### Distance to the site's neighbours and maximum gap near the Fermi level of point defects in crystals that contain oxygen

This table covers 9 point defects in crystals that contain oxygen. For each crystal it gives distance to the site's neighbours and maximum gap near the Fermi level. The values come from PBEsol calculations run in Quantum ESPRESSO.

```
crystal     crystal structure                                                               defect  mean distance to neighbours (Å)  max. gap near the Fermi level (eV)
Rb2Zr3OF12               R-3m                                           Cs-doped, cell of 36 atoms                             2.94                                5.66
La2O3                   P-3m1                      11.1% F, −1% biaxial strain in the (0001) plane                             2.81                                3.11
Ba2SiO4                  Pnma                                           La-doped, cell of 28 atoms                             2.42                                4.28
HfO2                 P4_2/nmc                       12.5% F, −3% biaxial strain in the (001) plane                             2.27                                3.47
SrHfO3                   Imma                                                              16.7% F                             2.24                                4.07
MgZnO2                 P4/mmm  Cu-doped, −1.5% biaxial strain in the (001) plane, cell of 32 atoms                             2.12                                0.52
Mg3ZnO4                  Pmm2                   16.7% Li, +0.75% biaxial strain in the (010) plane                             2.08                                2.38
GeO2                 P4_2/mnm                     6.25% F, −1.6% biaxial strain in the (001) plane                             2.05                                1.24
ZnO                      Imm2                     12.5% N, −4.5% biaxial strain in the (110) plane                             1.91                                0.32
```

The maximum gap near the Fermi level is largest for Cs-doped Rb2Zr3OF12 (5.66 eV) and smallest for ZnO with 12.5% N (0.32 eV). Sorting by maximum gap near the Fermi level gives a rough picture of the distance to the site's neighbours. Crystals with a larger maximum gap near the Fermi level mostly also have a larger distance to the site's neighbours. Compare SrHfO3 with 16.7% F with La2O3 with 11.1% F. The maximum gap near the Fermi level is 4.07 eV for SrHfO3 with 16.7% F and 3.11 eV for La2O3 with 11.1% F, so it is larger for SrHfO3 with 16.7% F. The distance to the site's neighbours is 2.24 Å for SrHfO3 with 16.7% F and 2.81 Å for La2O3 with 11.1% F, which is smaller for SrHfO3 with 16.7% F.